The table below covers 10 films with (010) faces and gives the work function and density of states near the Fermi level of each. PBEsol calculations in Quantum ESPRESSO 7.5 supply every value. A prior relaxation with PBE provides the crystal structures for these calculations.

| crystal | crystal structure | film | work function (eV) | DOS within 0.2 eV of the Fermi level (states/eV per atom) |
|---|---|---|---|---|
| HfTiN2(010) | Pmmn | 8.8 Å | 2.49 | 0.44 |
| ZrHfTiN3(010) | Imm2 | 6.7 Å | 2.59 | 0.33 |
| Hf2CN(010) | Pmmn | 4.6 Å | 2.64 | 0.34 |
| CaSb2(010) | P2_1/m | 10.7 Å | 4.05 | 0.61 |
| ZrTiC2(010) | Pmmn | 6.8 Å | 4.16 | 0.19 |
| TiNbO4(010) | Cmmm | 10.2 Å | 4.34 | 0.60 |
| Ni2PdPtSi4(010) | – | 12 Å, Pd at the surface | 4.43 | 0.48 |
| TaNbAsP(010) | Imm2 | 6.8 Å | 4.74 | 0.64 |
| MoAsP(010) | Cmc2_1 | 17.3 Å | 4.80 | 0.31 |
| NiPtSi2(010) | Pmn2_1 | 10.8 Å | 4.94 | 0.33 |

The table's highest density of states near the Fermi level belongs to TaNbAsP(010) (0.64 states/eV per atom), its lowest to ZrTiC2(010) (0.19 states/eV per atom). The work function and the density of states near the Fermi level show no clear relation in this table.